Change in volume per atom and distance to the site's neighbours for point defects in crystals that contain silicon

Calculated values of change in volume per atom and distance to the site's neighbours are given below for 10 point defects in crystals that contain silicon. All calculations used PET-OMat-S and were run in UPET 0.3.1.

| crystal | crystal structure | defect | change in volume (%) | mean distance to neighbours (Å) |
|---|---|---|---|---|
| CoNi3Si8 | C2/m | Pt-doped, cell of 36 atoms | 1.9 | 2.48 |
| Si5Sn | Imm2 | C-doped, cell of 30 atoms | −6.1 | 2.02 |
| CoNiSi4 | R-3m | 25% As | 7.1 | 2.63 |
| ScInSi2O7 | C2 | Cd-doped, cell of 44 atoms | 1.0 | 2.35 |
| Si5GeN8 | I-4 | C-doped, cell of 28 atoms | 1.1 | 1.84 |
| TiWSi2Ge2 | F222 | 16.7% V | −0.5 | 2.85 |
| Zr3Ta3Mo2Si4 | Amm2 | Mn-doped, cell of 24 atoms | −0.4 | 3.04 |
| TaSiC2 | P3m1 | P-doped, cell of 36 atoms | 2.1 | 2.37 |
| ZrHf4Ti2IrSi8 | Pm | Ni-doped, cell of 32 atoms | −0.3 | 2.63 |
| Si5Ge | P2/m | Al-doped, cell of 24 atoms | 0.7 | 2.45 |

The change in volume per atom and the distance to the site's neighbours do not appear to be related in any consistent way here. The distance to the site's neighbours ranges from 1.84 Å for C-doped Si5GeN8 to 3.04 Å for Mn-doped Zr3Ta3Mo2Si4.